Volume per atom and density of crystals that contain oxygen: calculated values

For 18 crystals that contain oxygen, the volume per atom and density were calculated with PBE, using VASP, and are listed below. The calculations do not determine the mean atomic mass, which the formula gives.

```
crystal              volume per atom (Å³)  mean atomic mass (u)  density (g/cm³)
La2O (P-6m2)                         27.4                    98              5.9
Pb2O (Pn-3m)                         27.4                   143              8.7
La2O (antifluorite)                  21.6                    98              7.5
LaTaO (P4/nmm)                       18.6                   112             10.0
LuPdO2 (P6/mmm)                      16.6                    78              7.9
La2NbO3 (R-3m)                       15.9                    70              7.3
InAgO2 (R-3m)                        15.4                    64              6.9
SiO2 (I4_122)                        15.2                    20              2.2
Na3AlO3 (P6_3/m)                     14.7                    21              2.3
Na2ZrO2 (R-3m)                       13.9                    34              4.0
Zn4O (P-3m1)                         13.7                    56              6.7
Si2O (Pmmm)                          13.2                    24              3.0
SeO (P4/mmm)                         12.5                    47              6.3
Mg3SnO4 (Pm-3m)                      11.9                    32              4.4
BeCdO2 (P2_1)                        10.9                    38              5.8
BeCdO2 (Amm2)                        10.5                    38              6.1
CoO (P3_221)                          9.5                    37              6.6
HfO3 (Fm-3m)                          9.2                    57             10.2
```

Across the table, the mean atomic mass mostly increases with the density. Compared with La2O (P-6m2), HfO3 has a higher density (10.2 g/cm³ against 5.9 g/cm³) but a mean atomic mass that is lower (57 u against 98 u). This pair runs against the tendency. Although the atoms of La2O (P-6m2) are heavier than those of HfO3, La2O (P-6m2) is the less dense crystal. The reason is the volume per atom, 27.4 Å³ for La2O (P-6m2) and 9.2 Å³ for HfO3. Density is mean atomic mass divided by this volume. The density of La2O (P-6m2), 5.9 g/cm³, is close to that of BeCdO2 (P2_1), 5.8 g/cm³. Their mean atomic masses differ clearly: 98 u against 38 u.